**Films with (010) faces that contain palladium: surface energy and mean nearest-neighbour distance**

Below are 14 films with (010) faces that contain palladium. The surface energy and mean nearest-neighbour distance in the table come from PET-OMat-S calculations run in UPET.

\begin{tabular}{lrrrr}
\hline
crystal & crystal structure & film & surface energy (J/m²) & mean nearest-neighbour distance (Å) \\
\hline
Sr2ZnPdSi6(010) & Cm & 4.4 Å & 0.651 & 2.611 \\
SrLaPd4As4(010) & C2/m & 4.3 Å & 0.723 & 2.580 \\
PdTeSe(010) & C2/m & 7.9 Å & 0.639 & 2.543 \\
Fe3Pd(010) & Cmmm & 8.4 Å & 1.781 & 2.503 \\
PdIrGe2(010) & Pmc2\_1 & 12.4 Å & 1.324 & 2.481 \\
PdPtGe2(010) & Pmc2\_1 & 6.3 Å & 1.344 & 2.455 \\
Fe3CoNiPd(010) & Cm & 7.2 Å & 2.174 & 2.449 \\
PdPtSiGe(010) & P2\_1/m & 3.6 Å & 0.881 & 2.429 \\
PdPtSi2(010) & Pmc2\_1 & 18.2 Å & 1.761 & 2.427 \\
PdSi(010) & Pnma & 6.8 Å & 1.201 & 2.405 \\
NiPdSi2(010) & Pmn2\_1 & 16.1 Å & 1.446 & 2.354 \\
NiPdSiGe(010) & P2\_1/m & 5.2 Å & 1.208 & 2.323 \\
Ba2PdO3(010) & Immm & 4.1 Å & 0.635 & 2.195 \\
Rb4PdPtC4(010) & C2/m & 10.7 Å & 0.262 & 2.113 \\
\hline
\end{tabular}

The surface energy does not follow the mean nearest-neighbour distance in any clear way across these crystals. The 3 crystals that contain nickel have a mean surface energy of 1.609 J/m², against 1.018 J/m² for the rest.